Lattice parameter a and elastic constant C44 of crystals of space group P4mm that contain bismuth

Lattice parameter a and elastic constant C44, calculated with PET-OMat-S in UPET 0.3.1, for 6 crystals of space group P4mm that contain bismuth. Values are below.

<table>
<tr><th>crystal</th><th>a (Å)</th><th>C44 (GPa)</th></tr>
<tr><td>Ru4BiP</td><td>3.887</td><td>32.05</td></tr>
<tr><td>Ba2Pd4Bi3P</td><td>4.427</td><td>22.12</td></tr>
<tr><td>LaYAu2Bi4</td><td>4.746</td><td>20.29</td></tr>
<tr><td>K2Mg2BiSb</td><td>4.905</td><td>10.17</td></tr>
<tr><td>Rb2Mg2BiSb</td><td>4.980</td><td>9.76</td></tr>
<tr><td>Cs2Mg2BiSb</td><td>5.035</td><td>8.91</td></tr>
</table>

Sorted by elastic constant C44, the crystals stand in exactly the reverse order of lattice parameter a. No exceptions. Down the group, elastic constant C44 goes down every step: K2Mg2BiSb 10.17 GPa, Rb2Mg2BiSb 9.76 GPa, Cs2Mg2BiSb 8.91 GPa. For elastic constant C44, Ru4BiP is at the top with 32.05 GPa and Cs2Mg2BiSb at the bottom with 8.91 GPa.